### Table of longitudinal speed of sound, maximum zone-centre phonon frequency without LO shift and minimum optical phonon frequency for crystals that contain silicon

The table lists the longitudinal speed of sound, maximum zone-centre phonon frequency without LO shift and minimum optical phonon frequency of 8 crystals that contain silicon, calculated with MACE-MPA-0 in MACE 0.3.16. Mean atomic masses are taken from the formulas, while all other values are calculated.

| crystal | structure | longitudinal speed of sound (km/s) | max. phonon at Γ, no LO shift (cm⁻¹) | min. optical phonon at Γ (cm⁻¹) | mean atomic mass (u) |
|---|---|---|---|---|---|
| LuNbSi2O8 | I-4m2 | 7.51 | 999.9 | 136.22 | 37.7 |
| Zr3Si3N8 | R3 | 6.79 | 696.3 | 112.70 | 33.6 |
| HfW3Si5 | Cm | 5.92 | 465.8 | 84.83 | 96.7 |
| ZrTi2VSi8 | Pmm2 | 7.66 | 422.2 | 98.16 | 38.5 |
| Co7Si4 | P-6m2 | 6.73 | 414.4 | 85.62 | 47.7 |
| Co3Pd3Si2Ge | Pm | 5.45 | 387.1 | 67.35 | 69.4 |
| Co2NiPtSi8 | C2/m | 6.17 | 357.5 | 62.78 | 49.7 |
| NiMoSi | half-Heusler | 6.13 | 241.7 | 173.41 | 60.9 |

Of all entries, ZrTi2VSi8 has the highest longitudinal speed of sound, 7.66 km/s, and Co3Pd3Si2Ge the lowest, 5.45 km/s. The mean atomic mass generally runs against the longitudinal speed of sound: a higher longitudinal speed of sound mostly comes with a lower mean atomic mass. Against this tendency, ZrTi2VSi8 combines a higher longitudinal speed of sound than Zr3Si3N8 (7.66 km/s against 6.79 km/s) with a mean atomic mass that is higher (38.5 u against 33.6 u). Averaged over the 3 crystals that contain cobalt, the longitudinal speed of sound is 6.12 km/s, compared with 6.80 km/s for the rest.